### Maximum zone-centre phonon frequency without LO shift and estimated Vickers hardness of crystals that contain indium

This table holds maximum zone-centre phonon frequency without LO shift and estimated Vickers hardness of 11 crystals that contain indium. Each value is a GFN1-xTB result from tblite.

```json
[
  {"crystal": "In8As5P3", "structure": "Amm2", "max. phonon at Γ, no LO shift (cm⁻¹)": 338.1, "estimated Vickers hardness (GPa)": 2.6},
  {"crystal": "In6SbAs2P3", "structure": "P31m", "max. phonon at Γ, no LO shift (cm⁻¹)": 326.5, "estimated Vickers hardness (GPa)": 2.7},
  {"crystal": "In2AsP", "structure": "C2", "max. phonon at Γ, no LO shift (cm⁻¹)": 335.6, "estimated Vickers hardness (GPa)": 2.8},
  {"crystal": "In6SbAsP4", "structure": "Cm", "max. phonon at Γ, no LO shift (cm⁻¹)": 339.1, "estimated Vickers hardness (GPa)": 2.9},
  {"crystal": "In3AsP2", "structure": "Cc", "max. phonon at Γ, no LO shift (cm⁻¹)": 341.6, "estimated Vickers hardness (GPa)": 3.2},
  {"crystal": "In3AsP2", "structure": "P6_3mc", "max. phonon at Γ, no LO shift (cm⁻¹)": 349.5, "estimated Vickers hardness (GPa)": 3.2},
  {"crystal": "In5AsP4", "structure": "Imm2", "max. phonon at Γ, no LO shift (cm⁻¹)": 346.3, "estimated Vickers hardness (GPa)": 3.5},
  {"crystal": "AlIn4P5", "structure": "I-4m2", "max. phonon at Γ, no LO shift (cm⁻¹)": 366.0, "estimated Vickers hardness (GPa)": 4.0},
  {"crystal": "AlGa2In2P5", "structure": "R3m", "max. phonon at Γ, no LO shift (cm⁻¹)": 389.8, "estimated Vickers hardness (GPa)": 4.9},
  {"crystal": "GaInP2", "structure": "R3m", "max. phonon at Γ, no LO shift (cm⁻¹)": 343.4, "estimated Vickers hardness (GPa)": 4.9},
  {"crystal": "Ga4InAs2P3", "structure": "Cm", "max. phonon at Γ, no LO shift (cm⁻¹)": 343.1, "estimated Vickers hardness (GPa)": 5.2}
]
```

The table shows a tendency: a higher estimated Vickers hardness goes mostly with a higher maximum zone-centre phonon frequency without LO shift. Ga4InAs2P3 and In3AsP2 (P6_3mc) go against this. Ga4InAs2P3 has the higher estimated Vickers hardness (5.2 GPa against 3.2 GPa), yet its maximum zone-centre phonon frequency without LO shift is lower: 343.1 cm⁻¹ against 349.5 cm⁻¹. Of the crystals listed, 3 contain gallium. For them the estimated Vickers hardness averages 5.0 GPa. The remaining crystals average 3.1 GPa. Ga4InAs2P3 has the highest estimated Vickers hardness in the table, 5.2 GPa. In8As5P3 has the lowest, 2.6 GPa.